This table covers 8 crystals that contain aluminium. For each crystal it gives shear modulus, volume per atom, band gap and Debye temperature, as calculated with PBEsol in VASP 6.6.1.

| crystal | shear modulus (GPa) | volume per atom (Å³) | band gap (eV) | elastic Debye temperature (K) |
|---|---|---|---|---|
| YAl2GaN4 (C2/m) | 123.84 | 10.2 | 1.8 | 724.91 |
| ScAlIn2O6 (P4/mmm) | 56.51 | 11.4 | 0.0 | 464.05 |
| TiAlCoPt (Pmmm) | 80.05 | 13.6 | 0.0 | 394.15 |
| AlCoCu (half-Heusler) | 10.65 | 13.6 | 0.0 | 188.34 |
| ScAl3Ir4 (Im-3m) | 114.48 | 14.0 | 0.0 | 404.83 |
| Al4GaAs3P2 (I-4m2) | 42.80 | 21.8 | 1.4 | 412.52 |
| Al4SbAsP2 (P-42m) | 38.64 | 23.1 | 0.5 | 398.65 |
| AlGa2In3Sb6 (P31m) | 23.65 | 31.7 | 0.0 | 218.99 |

The shear modulus and the Debye temperature tend to rise together in this table. One exception is TiAlCoPt. Its shear modulus of 80.05 GPa exceeds the 42.80 GPa of Al4GaAs3P2. Its Debye temperature, 394.15 K, is nevertheless lower than the 412.52 K of Al4GaAs3P2. Another departure from the tendency involves ScAl3Ir4 and ScAlIn2O6. Of the two, ScAl3Ir4 has the higher shear modulus (114.48 GPa versus 56.51 GPa). Its Debye temperature is lower, however, with 404.83 K versus 464.05 K for ScAlIn2O6. Of the crystals in the table, YAl2GaN4 has the highest shear modulus, at 123.84 GPa. The lowest shear modulus belongs to AlCoCu, at 10.65 GPa.

The band gaps here come from PBEsol. Such values are usually smaller than measured ones.